The table lists the mean nearest-neighbour distance and density of 11 crystals that contain cobalt, calculated with PW91 in VASP 6.6.1. Of the quantities shown, the mean atomic mass is the one set by the formula alone.

| crystal | mean atomic mass (u) | mean nearest-neighbour distance (Å) | density (g/cm³) |
|---|---|---|---|
| CaCoO2 (P4/mmm) | 32.8 | 2.04 | 4.68 |
| AlCo2Si2 (P-3m1) | 40.2 | 2.29 | 5.38 |
| Co2SiGe (P2_1) | 54.6 | 2.34 | 7.74 |
| CoPt2Si6 (Immm) | 68.6 | 2.37 | 7.51 |
| MgCo4Ge (P-6m2) | 55.4 | 2.40 | 7.61 |
| TaCo6SiGe (P-6) | 70.6 | 2.41 | 9.80 |
| Co2Ir (I4/mmm) | 103.4 | 2.52 | 14.04 |
| CoRh (P-3m1) | 80.9 | 2.54 | 10.57 |
| Zr3CoRuWSi3 (Pm) | 78.0 | 2.55 | 8.10 |
| CoRh (CsCl type) | 80.9 | 2.57 | 10.27 |
| CoPd (CsCl type) | 82.7 | 2.60 | 10.15 |

- The highest density in the table belongs to Co2Ir, at 14.04 g/cm³, and the lowest to CaCoO2, at 4.68 g/cm³.
- Crystals with a higher mean atomic mass mostly have a higher density as well.
- Compare CoPt2Si6 with Co2SiGe: the mean atomic mass is 68.6 u against 54.6 u, while the density is 7.51 g/cm³ against 7.74 g/cm³, so CoPt2Si6 has the lower density despite the higher mean atomic mass.
- Heavier atoms would raise the density of CoPt2Si6, but they take up more room: 15.166 Å³ per atom for CoPt2Si6, 11.717 Å³ for Co2SiGe. As density is mean atomic mass over volume per atom, the volume wins and CoPt2Si6 is less dense.